Maximum shift of a host atom, outward shift of the neighbours and defect formation energy of point defects in crystals that contain titanium

The table below holds the maximum shift of a host atom, outward shift of the neighbours and defect formation energy for 11 point defects in crystals that contain titanium. All values are computed with PET-OMat-S in UPET.

```
crystal     crystal structure                                                      defect  max. shift of a host atom (Å)  mean outward shift of neighbours (Å)  defect formation energy (eV)
TiAlRu2                P4/mmm                         Ru-on-Al antisite, cell of 32 atoms                           0.04                                  0.00                          2.40
TiNbCN                 P4/mmm                                Ti vacancy, cell of 31 atoms                           0.08                                  0.06                          3.53
ZrTi2N3                 P-3m1                                Zr vacancy, cell of 23 atoms                           0.09                                  0.05                          2.72
YTiGe                  P4/nmm                                 Y vacancy, cell of 23 atoms                           0.09                                  0.01                          3.13
Hf3TiC4                  Pmmm                  Hf vacancy (site 2 of 2), cell of 31 atoms                           0.11                                  0.08                          8.96
HfTi2N3                I4/mmm                                Hf vacancy, cell of 29 atoms                           0.13                                  0.09                          3.14
TiMo3N4                 P-6m2                  Mo vacancy (site 2 of 2), cell of 31 atoms                           0.14                                  0.04                          1.31
ZrHfTi2Si8               C222  Si vacancy (next to 2 Hf, 9 Si and 3 Ti), cell of 35 atoms                           0.19                                 -0.02                          1.86
TiMoN2                  P-3m1                                Mo vacancy, cell of 35 atoms                           0.25                                  0.05                          1.30
Ti2HgC2                  P4mm                          C-on-Hg antisite, cell of 40 atoms                           0.43                                 -0.43                          2.52
HfTiO4                P-42_1m                                Hf vacancy, cell of 23 atoms                           0.52                                  0.19                         15.95
```

On the whole, a higher defect formation energy goes with a larger outward shift of the neighbours in this table. The C-on-Hg antisite in Ti2HgC2 has a higher defect formation energy than the Mo vacancy in TiMoN2 (2.52 eV against 1.30 eV), yet its outward shift of the neighbours is smaller (-0.43 Å against 0.05 Å). The Ru-on-Al antisite in TiAlRu2 and the Mo vacancy in TiMo3N4 also go against the tendency. The Ru-on-Al antisite in TiAlRu2 has the higher defect formation energy (2.40 eV against 1.31 eV), yet its outward shift of the neighbours of 0.00 Å is smaller than that of the Mo vacancy in TiMo3N4, which is 0.04 Å. Of all the crystals here, the Hf vacancy in HfTiO4 has the largest outward shift of the neighbours (0.19 Å) and the C-on-Hg antisite in Ti2HgC2 the smallest outward shift of the neighbours (-0.43 Å).

I treat every defect as neutral, and the energies are given for exchange of atoms with the pure elements.